A table of computed surface energy and mean nearest-neighbour distance for films with (11-20) faces

Computed values of the surface energy and mean nearest-neighbour distance are given for 10 films with (11-20) faces. We used PET-MAD-S 1.6 within UPET.

| crystal | crystal structure | film | surface energy (J/m²) | mean nearest-neighbour distance (Å) |
|---|---|---|---|---|
| CoPdO2(11-20) | R-3m | 7.2 Å | 1.952 | 1.883 |
| Al4PN3(11-20) | P3m1 | 8.2 Å | 1.167 | 1.902 |
| LaCuO2(11-20) | R-3m | 5.7 Å | 0.892 | 1.916 |
| NaTlF2(11-20) | R-3m | 3.5 Å | 0.193 | 2.239 |
| Ga3Sb2As(11-20) | P3m1 | 6.4 Å | 0.589 | 2.540 |
| ZnSnSbAs(11-20) | R3m | 8.5 Å | 0.567 | 2.559 |
| GaIn2Sb2As(11-20) | P3m1 | 4.5 Å | 0.428 | 2.607 |
| HgSe(11-20) | wurtzite | 10.9 Å | 0.187 | 2.638 |
| Sb(11-20) | R-3m | 8.8 Å | 0.420 | 2.878 |
| KNaI2(11-20) | R-3m | 7.1 Å | 0.217 | 3.220 |

KNaI2(11-20) has the largest mean nearest-neighbour distance in the table, at 3.220 Å. CoPdO2(11-20) has the smallest, at 1.883 Å. Crystals with a larger mean nearest-neighbour distance tend to have a lower surface energy. The trend is not strict.

GaIn2Sb2As(11-20) and NaTlF2(11-20) form an exception. GaIn2Sb2As(11-20) leads in mean nearest-neighbour distance, with 2.607 Å against 2.239 Å. Its surface energy is higher nonetheless, with 0.428 J/m² against 0.193 J/m². KNaI2(11-20) and HgSe(11-20) form one more exception. The larger mean nearest-neighbour distance belongs to KNaI2(11-20) (3.220 Å, compared with 2.638 Å for HgSe(11-20)). The surface energy of KNaI2(11-20), at 0.217 J/m², is higher than the 0.187 J/m² found for HgSe(11-20). Consider CoPdO2(11-20) and LaCuO2(11-20). Their mean nearest-neighbour distances are close (1.883 Å and 1.916 Å). Their surface energies are clearly different (1.952 J/m² and 0.892 J/m²).